VASP 6.6.1 calculations at the rSCAN level gave the minimum direct gap and formation energy of the 8 crystals that contain vanadium listed here. Mean atomic masses are taken from the formula and were not calculated.

| crystal | structure | minimum direct gap (eV) | mean atomic mass (u) | formation energy (eV/atom) |
|---|---|---|---|---|
| Li2NbVO6 | Fm-3m | 0.835 | 25.37 | -2.405 |
| Ta3VN4O4 | Cm | 1.557 | 59.48 | -1.978 |
| NbVAg2O6 | Fm-3m | 0.590 | 45.56 | -1.822 |
| VIrSi | half-Heusler | 1.235 | 90.42 | -0.732 |
| VCoSi | half-Heusler | 1.333 | 45.99 | -0.547 |
| Rb2NbVO6 | Fm-3m | 0.817 | 41.08 | -2.395 |
| K2NbVO6 | Fm-3m | 0.809 | 31.80 | -2.510 |
| Na2NbVO6 | Fm-3m | 0.829 | 28.58 | -2.490 |

Crystals with a higher formation energy mostly have a higher mean atomic mass. One exception: Li2NbVO6 has a higher formation energy than K2NbVO6 (-2.405 eV/atom against -2.510 eV/atom), while its mean atomic mass is lower (25.37 u against 31.80 u).

The 5 crystals that contain niobium have a mean formation energy of -2.324 eV/atom, the others one of -1.086 eV/atom. The formation energy shows no steady direction in the series Li2NbVO6 -2.405 eV/atom, Na2NbVO6 -2.490 eV/atom, K2NbVO6 -2.510 eV/atom, Rb2NbVO6 -2.395 eV/atom, where one element moves down a group. The formation energy ranges from -2.510 eV/atom for K2NbVO6 to -0.547 eV/atom for VCoSi.